**Calculated formation energy and volume per atom for crystals of two elements**

The table lists formation energy and volume per atom for 9 crystals of two elements, calculated with SevenNet-l3i5 in SevenNet 0.13.0. Mean atomic masses follow from the formulas, not from the calculations.

\begin{tabular}{lrrrr}
\hline
crystal & structure & formation energy (eV/atom) & mean atomic mass (u) & volume per atom (Å³) \\
\hline
RuRe & CsCl type & 0.223 & 143.6 & 14.4 \\
SiGe3 & P3m1 & 0.022 & 61.5 & 22.9 \\
Bi4Te3 & R-3m & -0.178 & 174.1 & 35.9 \\
ScAu2 & I4/mmm & -0.823 & 146.3 & 18.8 \\
Rh2Ru3 & C2/m & 0.003 & 101.8 & 14.0 \\
Au2P3 & C2/m & -0.131 & 97.4 & 19.6 \\
PtSn4 & Ccce & -0.286 & 134.0 & 24.8 \\
Zr3C2 & R-3c & -0.717 & 59.5 & 15.7 \\
Ti3Al & I4/mmm & -0.278 & 42.6 & 16.7 \\
\hline
\end{tabular}

Of all entries, RuRe has the highest formation energy and ScAu2 the lowest formation energy, at 0.223 eV/atom and −0.823 eV/atom. No clear link between volume per atom and formation energy appears in these data.